### Films with (11-20) faces: calculated work function, density of states near the Fermi level and surface energy

For each of 11 films with (11-20) faces, the work function, density of states near the Fermi level and surface energy were calculated using PBEsol as implemented in CP2K 2026.2, and the results are collected in the following table.

| crystal | crystal structure | film | work function (eV) | DOS within 0.2 eV of the Fermi level (states/eV per atom) | surface energy (J/m²) |
|---|---|---|---|---|---|
| VGe2Sb(11-20) | R3m | 5.4 Å | 4.3 | 0.50 | 0.63 |
| AlB2AsP2(11-20) | P3m1 | 5.0 Å | 5.4 | 0.39 | 0.96 |
| SrPdAs(11-20) | P6_3/mmc | 4.2 Å | 3.8 | 1.13 | 1.03 |
| CaAl2Si2(11-20) | P-3m1 | 6.2 Å | 4.4 | 0.29 | 1.09 |
| NiAs(11-20) | NiAs type | 11.0 Å | 4.8 | 0.63 | 1.19 |
| AlNiCu2(11-20) | R-3m | 6.5 Å | 4.5 | 0.61 | 1.58 |
| TiTaSi2(11-20) | P-6m2 | 8.7 Å | 3.6 | 0.65 | 2.16 |
| Ti2AlC(11-20) | P6_3/mmc | 7.6 Å | 3.3 | 0.78 | 2.70 |
| HfWC(11-20) | P3m1 | 7.7 Å | 3.5 | 0.69 | 3.28 |
| TiMoC(11-20) | P3m1 | 7.5 Å | 3.6 | 0.75 | 3.34 |
| ZrWC2(11-20) | P-6m2 | 7.7 Å | 3.9 | 0.64 | 3.64 |

As a rule, though not in every case, the work function is smaller for crystals whose density of states near the Fermi level is higher. The trend does not hold for SrPdAs(11-20) and HfWC(11-20). The density of states near the Fermi level is higher for SrPdAs(11-20) (1.13 states/eV per atom) than for HfWC(11-20) (0.69 states/eV per atom), but the work function of SrPdAs(11-20), 3.8 eV, is larger than the 3.5 eV of HfWC(11-20).

Another such case involves NiAs(11-20) and VGe2Sb(11-20). Here NiAs(11-20) has the higher density of states near the Fermi level (0.63 states/eV per atom versus 0.50 states/eV per atom), whereas its work function (4.8 eV) is larger than that of VGe2Sb(11-20) (4.3 eV). Across the table, the work function is largest for AlB2AsP2(11-20) (5.4 eV) and smallest for Ti2AlC(11-20) (3.3 eV).